### Formation energy, elastic constant C44 and elastic constant C33 for crystals of two elements

We calculated the formation energy, elastic constant C44 and elastic constant C33 for 6 crystals of two elements with rev-vdW-DF2 in VASP, and the results are listed below.

| crystal | structure | formation energy (eV/atom) | C44 (GPa) | C33 (GPa) |
|---|---|---|---|---|
| BAs | P-6m2 | 0.42 | 6 | 24.00 |
| HgBr | I4/mmm | -0.56 | 8 | 87.60 |
| HgCl | I4/mmm | -0.62 | 8 | 76.24 |
| SnSe2 | CdI2 type | -0.34 | 10 | 28.04 |
| HfS2 | CdI2 type | -1.73 | 11 | 40.19 |
| TiTe2 | CdI2 type | -0.72 | 20 | 47.28 |

The formation energy runs from -1.73 eV/atom for HfS2 up to 0.42 eV/atom for BAs. The formation energy and the elastic constant C44 tend to move in opposite directions: where the formation energy is higher, the elastic constant C44 is mostly lower. SnSe2 and HgCl go against this. With -0.34 eV/atom, SnSe2 has the higher formation energy (for HgCl it is -0.62 eV/atom), but the elastic constant C44 of SnSe2, 10 GPa, is higher than that of HgCl, 8 GPa.